# Bulk modulus, volume per atom and density of crystals that contain nickel

Here we look at 11 crystals that contain nickel. Their bulk modulus, volume per atom and density were calculated in MACE 0.3.16 with MACE-MPA-0, and the table below shows the results. The column with the mean atomic mass is derived from the formula and does not come from the calculations. Whether all of these crystals can be made is not something these calculations reveal, and some exist only on paper.

| crystal | structure | mean atomic mass (u) | bulk modulus (GPa) | volume per atom (Å³) | density (g/cm³) |
|---|---|---|---|---|---|
| BaNi2AsP | Cmmm | 72.12 | 64.40 | 19.45 | 6.158 |
| CoNiSi2Sb2 | R3m | 69.55 | 118.17 | 16.93 | 6.822 |
| NbNiMo2 | Heusler | 85.87 | 230.81 | 15.05 | 9.476 |
| NbAl2Ni | I-4m2 | 51.39 | 147.69 | 14.91 | 5.725 |
| CoNiMoSi6 | I4mm | 42.45 | 161.90 | 13.84 | 5.093 |
| NiPd | P4/nmm | 82.56 | 179.66 | 13.27 | 10.332 |
| Al2NiCuRu | I4mm | 55.45 | 149.66 | 13.01 | 7.076 |
| AlNiRu | Cmcm | 62.25 | 178.03 | 12.92 | 8.001 |
| FeNi4Cu2Pt | P4mm | 76.60 | 188.82 | 12.02 | 10.582 |
| CoNiSiGe | P2_1 | 54.59 | 184.22 | 11.74 | 7.721 |
| CoNi3Si2 | P2_1/m | 48.53 | 193.30 | 10.81 | 7.458 |

As a rule, though not without exceptions, the crystals whose bulk modulus is higher are also those whose density is higher. Contrary to this tendency, CoNiMoSi6 has a higher bulk modulus than CoNiSi2Sb2 (161.90 GPa against 118.17 GPa), while its density is lower (5.093 g/cm³ against 6.822 g/cm³). The bulk modulus ranges from 64.40 GPa for BaNi2AsP up to 230.81 GPa for NbNiMo2.